Results for crystals that contain scandium: effective electron mass, minimum direct gap and mean nearest-neighbour distance

Using Quantum ESPRESSO with PBE, we obtained the effective electron mass, minimum direct gap and mean nearest-neighbour distance of 14 crystals that contain scandium, listed in the table below. No calculation was needed for the mean atomic mass, which follows from the formula.

| crystal | structure | electron mass (mₑ) | mean atomic mass (u) | minimum direct gap (eV) | mean nearest-neighbour distance (Å) |
|---|---|---|---|---|---|
| LaSc2AlO6 | R3 | 1.3 | 35.2 | 4.3 | 2.034 |
| ScH2F | P4/mmm | 1.0 | 16.5 | 2.2 | 1.968 |
| CsScPBr | R3m | 0.8 | 72.2 | 1.9 | 2.921 |
| ScAlCu2O4 | P2/m | 0.7 | 32.9 | 2.1 | 1.895 |
| NaScSe2 | R-3m | 0.7 | 56.5 | 1.9 | 2.803 |
| ScInCu2O4 | P-31m | 0.6 | 43.9 | 1.3 | 1.926 |
| Sc2Al2InN5 | C2/m | 0.5 | 32.9 | 1.6 | 2.134 |
| Y2ScAlO6 | P4/mmm | 0.5 | 34.6 | 2.4 | 2.044 |
| Sc2Al2GaN5 | C2/m | 0.5 | 28.4 | 1.6 | 2.077 |
| ScInN2 | P-3m1 | 0.4 | 46.9 | 1.2 | 2.293 |
| Sc3AlGa2N6 | Cm | 0.3 | 32.1 | 2.4 | 1.988 |
| Sc3InN4 | Pm-3m | 0.3 | 38.2 | 0.8 | 2.282 |
| ScTaGe2O6 | Fm-3m | 0.3 | 46.7 | 1.6 | 2.158 |
| ScGaInN3 | I4mm | 0.1 | 45.3 | 1.0 | 2.134 |

The table shows a tendency for the mean atomic mass to rise along with the mean nearest-neighbour distance. Sc2Al2GaN5 and ScInCu2O4 go against this tendency. Sc2Al2GaN5 has the larger mean nearest-neighbour distance (2.077 Å against 1.926 Å), yet its mean atomic mass, 28.4 u, is lower than that of ScInCu2O4, 43.9 u. Of all entries, CsScPBr has the largest mean nearest-neighbour distance, 2.921 Å, and ScAlCu2O4 the smallest, 1.895 Å.